### Computed maximum shift of a host atom, gap between filled and empty levels and outward shift of the neighbours of point defects in crystals that contain tin

Calculations with PBE+D3(BJ) in the unnamed code supplied the maximum shift of a host atom, gap between filled and empty levels and outward shift of the neighbours shown for the 10 point defects in crystals that contain tin in this table.

| crystal | crystal structure | defect | max. shift of a host atom (Å) | gap between filled and empty levels (eV) | mean outward shift of neighbours (Å) |
|---|---|---|---|---|---|
| MgSn5O6 | Cm | O vacancy (site 2 of 3), cell of 35 atoms | 0.1 | 0.2 | -0.03 |
| Pt2SnS6 | P-3m1 | S-on-Sn antisite, cell of 36 atoms | 0.1 | 0.3 | -0.09 |
| HfSnS4 | P-3m1 | Hf-on-Sn antisite, cell of 24 atoms | 0.0 | 0.4 | -0.01 |
| Sn2SeS3 | P-3m1 | S vacancy, cell of 35 atoms | 0.6 | 0.5 | 0.06 |
| SnS2 | CdI2 type | S vacancy, +1.6% biaxial strain in the (0001) plane, cell of 26 atoms | 0.7 | 0.5 | 0.07 |
| PtSnSeS3 | P3m1 | Se-on-S antisite (site 2 of 3), −0.8% biaxial strain in the (0001) plane, cell of 24 atoms | 0.1 | 0.5 | 0.03 |
| HfSn2Se2S4 | P3m1 | Se-on-Sn antisite (next to 3 S and 3 Se), cell of 36 atoms | 0.0 | 0.6 | -0.02 |
| MgSnO2 | Pm | Mg vacancy (site 1 of 3), cell of 23 atoms | 1.0 | 0.9 | 0.30 |
| ZnSn3O4 | P-1 | Zn-on-Sn antisite (site 2 of 3), cell of 32 atoms | 0.1 | 1.0 | 0.05 |
| SnPbO3 | Cmcm | Pb-on-Sn antisite, cell of 30 atoms | 0.1 | 1.5 | 0.09 |

- The largest outward shift of the neighbours in the set belongs to the Mg vacancy in MgSnO2 (0.30 Å), and the smallest belongs to the S-on-Sn antisite in Pt2SnS6 (-0.09 Å).
- Sorting the table by outward shift of the neighbours shows the gap between filled and empty levels changing in the same direction in most cases, if not in all.
- Among the crystals that break the pattern are the S vacancy in Sn2SeS3 and the Se-on-Sn antisite in HfSn2Se2S4, where a larger outward shift of the neighbours for the S vacancy in Sn2SeS3 (0.06 Å against -0.02 Å) goes with a smaller gap between filled and empty levels (0.5 eV against 0.6 eV).